For 8 crystals of space group C2, the minimum direct gap, density, formation energy and mean nearest-neighbour distance were calculated with PBEsol using SIESTA, and the results are collected in the table.

| crystal | minimum direct gap (eV) | density (g/cm³) | formation energy (eV/atom) | mean nearest-neighbour distance (Å) |
|---|---|---|---|---|
| KInH2O2 | 0.231 | 3.8 | -1.15 | 1.49 |
| ZnAl4CdSe8 | 2.153 | 4.4 | -0.79 | 2.44 |
| V2ZnCdO7 | 2.514 | 4.6 | -2.11 | 1.79 |
| Al2In4Sb3As3 | 0.165 | 5.1 | -0.18 | 2.60 |
| ZnGa4CdSe8 | 1.370 | 5.2 | -0.61 | 2.46 |
| ZnIn4CdSe8 | 0.855 | 5.5 | -0.56 | 2.58 |
| Cd4Hg2Te4SeS | 0.155 | 6.4 | -0.31 | 2.70 |
| Si3Pb2C5 | 1.916 | 7.1 | 0.52 | 1.97 |

A higher density tended to go with a higher formation energy in this set. Comparing ZnIn4CdSe8 with Al2In4Sb3As3 went against the tendency: the density of ZnIn4CdSe8 was higher (5.5 g/cm³ against 5.1 g/cm³), yet its formation energy was lower (-0.56 eV/atom against -0.18 eV/atom). In this set, the density was highest for Si3Pb2C5, with 7.1 g/cm³, and lowest for KInH2O2, with 3.8 g/cm³.